Crystals that contain rhodium: shear modulus, formation energy, Poisson's ratio and Debye temperature

The table below gives the shear modulus, formation energy, Poisson's ratio and Debye temperature of 12 crystals that contain rhodium. All values were obtained from PET-OMAD-S calculations carried out in UPET 0.3.1.

| crystal | shear modulus (GPa) | formation energy (eV/atom) | Poisson's ratio | elastic Debye temperature (K) |
|---|---|---|---|---|
| RhSb2Se8 (P-1) | 20 | −0.15 | 0.309 | 208.0 |
| Zr2AlRh4Pb (R-3m) | 28 | −0.75 | 0.417 | 215.5 |
| Rh2SbSe8 (P-1) | 31 | −0.28 | 0.268 | 255.0 |
| TaRh (P4/mmm) | 81 | −0.48 | 0.345 | 309.3 |
| Ti2Zn5Rh (I4/mmm) | 39 | −0.27 | 0.361 | 311.7 |
| Ti2Zn3Rh3 (Fmmm) | 55 | −0.54 | 0.357 | 344.4 |
| Sc3RhRu2 (P-3m1) | 60 | −0.70 | 0.314 | 369.9 |
| HfRh3 (Cu3Au type) | 109 | −0.75 | 0.290 | 381.2 |
| Sc3Rh2Ru (P-3m1) | 65 | −0.88 | 0.301 | 384.2 |
| CuRh3 (Cu3Au type) | 103 | 0.11 | 0.317 | 417.2 |
| NbAlRh2 (P4/mmm) | 97 | −0.77 | 0.295 | 438.7 |
| V3Rh12Sb (Im-3m) | 142 | −0.37 | 0.259 | 487.2 |

- At 142 GPa, the shear modulus of V3Rh12Sb is the highest in the set. The lowest value, 20 GPa, belongs to RhSb2Se8.
- In general, the Debye temperature tends to be higher where the shear modulus is higher.
- The comparison of TaRh with Ti2Zn3Rh3 runs counter to this trend. Although TaRh has the higher shear modulus of the two (81 GPa against 55 GPa), its Debye temperature is lower (309.3 K against 344.4 K).